### Crystals of space group P4/m that contain oxygen: calculated elastic constant C13, elastic constant C44 and lattice parameter a

The table that follows reports the elastic constant C13, elastic constant C44 and lattice parameter a of 11 crystals of space group P4/m that contain oxygen, each calculated with PBEsol in the unnamed plane-wave code.

| crystal | C13 (GPa) | C44 (GPa) | a (Å) |
|---|---|---|---|
| Li2NbBiO6 | 43.71 | 50.1 | 5.47 |
| Li2HfWO6 | 48.14 | 60.2 | 5.40 |
| Li2ZrWO6 | 49.42 | 55.5 | 5.42 |
| Li2TaNbO6 | 52.91 | 68.8 | 5.36 |
| Li2WPbO6 | 53.72 | 37.8 | 5.50 |
| Li2NbSbO6 | 54.69 | 71.2 | 5.36 |
| Li2WSnO6 | 61.28 | 62.8 | 5.38 |
| Li2TiWO6 | 63.19 | 75.9 | 5.25 |
| Li2NbVO6 | 66.72 | 77.8 | 5.20 |
| Li2WGeO6 | 75.80 | 93.7 | 5.16 |
| Li2WSiO6 | 83.64 | 114.3 | 5.02 |

There is a broad tendency for the lattice parameter a to be smaller in crystals whose elastic constant C44 is higher.